Point defects in crystals that contain oxygen: change in volume per atom, substitution energy and maximum gap near the Fermi level

This table holds calculated change in volume per atom, substitution energy and maximum gap near the Fermi level of 7 point defects in crystals that contain oxygen. Method: PBE+D3(BJ), program: unnamed code.

| crystal | crystal structure | defect | change in volume (%) | substitution energy (eV) | max. gap near the Fermi level (eV) |
|---|---|---|---|---|---|
| ZnSn3O4 | Pmm2 | Cl-doped, cell of 32 atoms | 5.2 | 1.76 | 0.269 |
| CdSn2O3 | C2/m | F-doped, cell of 36 atoms | 1.3 | −0.14 | 1.101 |
| Bi2SO5 | Aem2 | Sn-doped, cell of 32 atoms | 0.2 | 0.69 | 1.427 |
| MgSnO2 | Pm | Ga-doped, cell of 24 atoms | −0.9 | 3.27 | 1.611 |
| MgZnH4O4 | C2/m | Sb-doped, cell of 40 atoms | 7.4 | 6.87 | 1.804 |
| Te6Br2O11 | Cmcm | Bi-doped, cell of 38 atoms | 1.2 | 0.32 | 2.883 |
| AsPO4 | Pnma | Si-doped, cell of 48 atoms | 0.9 | 0.92 | 4.454 |

Here the maximum gap near the Fermi level says little about the change in volume per atom.

The defects are neutral. Their energies refer to atoms exchanged with the pure elements.